Here are volume per atom and density for 15 crystals that contain aluminium. None of these are measured. They were calculated with PET-OMat-S in UPET 0.3.1. The mean atomic mass does not depend on the method. It follows from the formula.

| crystal | structure | volume per atom (Å³) | density (g/cm³) | mean atomic mass (u) |
|---|---|---|---|---|
| Al2PN | R-3m | 11.99 | 3.42 | 25 |
| Li2AlAgN2 | Pmn2_1 | 10.71 | 4.57 | 29 |
| Al3InN4 | Cm | 11.88 | 4.40 | 31 |
| Sc3AlC | Pm-3m | 18.36 | 3.14 | 35 |
| Y3Sc2AlN6 | P2/m | 12.69 | 5.10 | 39 |
| AlCo2 | P-3m1 | 11.46 | 7.00 | 48 |
| LuAlO3 | P3m1 | 12.18 | 6.82 | 50 |
| LaY3Al8 | C2/m | 20.91 | 4.11 | 52 |
| MnAlInCo | Imma | 14.41 | 7.37 | 64 |
| Al2GaSbAs2 | I-4m2 | 25.79 | 4.24 | 66 |
| AlIn7Sb2N6 | Pm | 20.13 | 5.97 | 72 |
| Al3Pt2 | P-3m1 | 16.28 | 9.61 | 94 |
| Gd3AlB | Pm-3m | 25.62 | 6.60 | 102 |
| AlInTe3 | P6_3/mmc | 32.48 | 5.36 | 105 |
| AlPt3 | P4/mbm | 15.09 | 16.85 | 153 |

Compare volume per atom and mean atomic mass. In most cases, the crystal with the larger volume per atom also has the higher mean atomic mass. Compare Al2GaSbAs2 with AlPt3. Al2GaSbAs2 has the larger volume per atom: 25.79 Å³ against 15.09 Å³. Its mean atomic mass is lower, though: 66 u against 153 u. The same happens with Sc3AlC and LuAlO3. Here Sc3AlC has a larger volume per atom of 18.36 Å³, while LuAlO3 has 12.18 Å³. Still, the mean atomic mass of Sc3AlC is lower: 35 u, compared with 50 u for LuAlO3. The volume per atom ranges from 10.71 Å³ for Li2AlAgN2 to 32.48 Å³ for AlInTe3. For the 5 crystals that contain nitrogen, the mean volume per atom comes to 13.48 Å³. For all other crystals, it comes to 19.26 Å³.

Keep in mind that some of these crystals exist only on paper. The calculations do not show which ones can be made.